# Layer spacing, mean nearest-neighbour distance and energy above the bulk of sheets that contain selenium

We calculate the layer spacing, mean nearest-neighbour distance and energy above the bulk of 13 sheets that contain selenium with PBE+D3(BJ), running SIESTA, and collect the results in this table.

```
crystal        form  layer spacing (Å)  mean nearest-neighbour distance (Å)  energy above the bulk (J/m²)
GeSeS      2 layers               5.83                                2.506                           0.4
Sn3Se5S    2 layers               5.91                                2.697                           0.4
SnSeS      2 layers               5.93                                2.657                           0.4
SnSe2      3 layers               6.05                                2.759                           0.4
Ga2SeS     4 layers               7.78                                2.431                           0.3
GaSe       3 layers               7.98                                2.482                           0.3
GaInSe2    2 layers               8.23                                2.534                           0.3
InSe       3 layers               8.33                                2.681                           0.4
BiSbSe3    2 layers               9.48                                2.890                           0.5
BiSbTeSe2  2 layers               9.68                                2.935                           0.5
BiAsTe2Se  2 layers               9.79                                2.947                           0.5
Sb2Te2Se   2 layers               9.89                                3.008                           0.5
ZnBi2Se4   2 layers              12.56                                2.798                           0.5
```

The mean nearest-neighbour distance and the layer spacing tend to rise together: a larger mean nearest-neighbour distance usually comes with a larger layer spacing. Sn3Se5S breaks the pattern relative to GaSe. Its mean nearest-neighbour distance is larger (2.697 Å against 2.482 Å), while its layer spacing is smaller (5.91 Å against 7.98 Å). The tendency likewise fails for SnSe2 and GaInSe2. With 2.759 Å, the mean nearest-neighbour distance of SnSe2 is larger than the 2.534 Å of GaInSe2, while the layer spacing of SnSe2 is smaller, at 6.05 Å against 8.23 Å. At 12.56 Å, the layer spacing of ZnBi2Se4 is the largest in the table. GeSeS sits at the other end with 5.83 Å.